## Table of Young's modulus and minimum optical phonon frequency for crystals of space group Cm that contain phosphorus

Calculations with PET-OMAD-S in UPET gave the Young's modulus and minimum optical phonon frequency of the 9 crystals of space group Cm that contain phosphorus shown below.

| crystal | Young's modulus (GPa) | min. optical phonon at Γ (cm⁻¹) |
|---|---|---|
| Al2AsP | 99.10 | 71.0 |
| Nb2AsP | 218.82 | 107.7 |
| TaNbMo4P6 | 278.53 | 140.6 |
| ScAl2B5P8 | 148.41 | 116.0 |
| Al3In3As2P4 | 84.56 | 56.7 |
| Ga7As3P4 | 104.67 | 61.9 |
| Al7As3P4 | 100.82 | 74.0 |
| Ta2SbPS2 | 132.68 | 68.7 |
| In4SbAsP2 | 64.89 | 36.9 |

The minimum optical phonon frequency ranges from 36.9 cm⁻¹ for In4SbAsP2 to 140.6 cm⁻¹ for TaNbMo4P6. Where the minimum optical phonon frequency is higher, the Young's modulus is mostly higher too. An exception is Al2AsP. With a higher minimum optical phonon frequency than Ga7As3P4 (71.0 cm⁻¹ and 61.9 cm⁻¹), it has the lower Young's modulus (99.10 GPa and 104.67 GPa). For the 6 entries that contain arsenic, the mean minimum optical phonon frequency comes to 68.0 cm⁻¹. For the rest it is 108.4 cm⁻¹.